The following 9 films with (100) faces were calculated with LDA, using GPAW. For each crystal the table shows the surface energy, mean nearest-neighbour distance and density of states near the Fermi level.

```
crystal       crystal structure    film  surface energy (J/m²)  mean nearest-neighbour distance (Å)  DOS within 0.2 eV of the Fermi level (states/eV per atom)
VO2(100)               P4_2/mnm   6.8 Å                  1.016                                 1.79                                                       0.85
NiAs2(100)                 Pnnm  11.7 Å                  1.616                                 2.27                                                       0.31
Pt2SiGe(100)             Pmn2_1   5.4 Å                  1.632                                 2.39                                                       0.43
Nb2AsP(100)                Imm2   5.0 Å                  2.838                                 2.45                                                       0.80
HfSi(100)                  Pnma   6.8 Å                  2.769                                 2.51                                                       0.48
MnGaSn(100)              P4/nmm   6.1 Å                  1.347                                 2.52                                                       0.77
NbAs2(100)                 C2/m  12.1 Å                  1.779                                 2.59                                                       0.47
Hf2Ta3(100)                C2/m  13.8 Å                  2.132                                 2.75                                                       1.19
SrSi(100)                  Cmcm   7.1 Å                  1.071                                 2.80                                                       0.76
```

The density of states near the Fermi level ranges from 0.31 states/eV per atom for NiAs2(100) to 1.19 states/eV per atom for Hf2Ta3(100). We see no clear trend connecting the density of states near the Fermi level to the mean nearest-neighbour distance here.